r2SCAN calculations in VASP 6.6.1 gave the substitution energy, maximum gap near the Fermi level and change in volume per atom listed here for 14 potassium-doped crystals.

| crystal | crystal structure | defect | substitution energy (eV) | max. gap near the Fermi level (eV) | change in volume (%) |
|---|---|---|---|---|---|
| Cs2NaLaCl6 | Fm-3m | K-doped, cell of 40 atoms | 0.2 | 5.308 | 3.68 |
| NaAlI4 | Pnma | K-doped, cell of 24 atoms | -0.6 | 4.096 | 3.45 |
| Na5BrCl4 | R-3m | K-doped, cell of 30 atoms | 0.0 | 5.026 | 2.79 |
| NaLuS2 | R-3m | K-doped, cell of 28 atoms | 0.2 | 2.686 | 2.71 |
| Ca5P8 | C2/m | K-doped, cell of 26 atoms | 2.9 | 1.453 | 1.99 |
| BaCu2O2 | I4_1/amd | K-doped, cell of 30 atoms | 2.8 | 2.051 | 0.12 |
| BaF2 | fluorite | K-doped, cell of 24 atoms | 7.3 | 7.476 | 0.03 |
| Rb2TeBr6 | Fm-3m | K-doped, cell of 36 atoms | 0.2 | 2.135 | -0.36 |
| Rb2SnBr6 | Fm-3m | K-doped, cell of 36 atoms | 0.2 | 2.345 | -0.41 |
| BaSrZrGeO6 | F-43m | K-doped, cell of 40 atoms | 4.6 | 4.755 | -0.52 |
| RbScCdN2 | P-4m2 | K-doped, cell of 30 atoms | 0.0 | 0.655 | -0.73 |
| CsCl | rock salt | K-doped, cell of 32 atoms | 0.2 | 5.447 | -1.66 |
| CsF | rock salt | K-doped, cell of 32 atoms | 0.1 | 6.099 | -1.83 |
| CsRbH2 | P4/mmm | K-doped, cell of 32 atoms | 0.1 | 2.780 | -1.91 |

Across these crystals, substitution energy and maximum gap near the Fermi level do not follow each other in any clear way. K-doped BaF2 has the largest maximum gap near the Fermi level in the table, 7.476 eV, and K-doped RbScCdN2 the smallest maximum gap near the Fermi level, 0.655 eV. Crystals that contain rubidium (4 in the table) average 1.979 eV in maximum gap near the Fermi level, the rest 4.440 eV. Defect energies are for neutral defects, with atoms exchanged with the pure elements.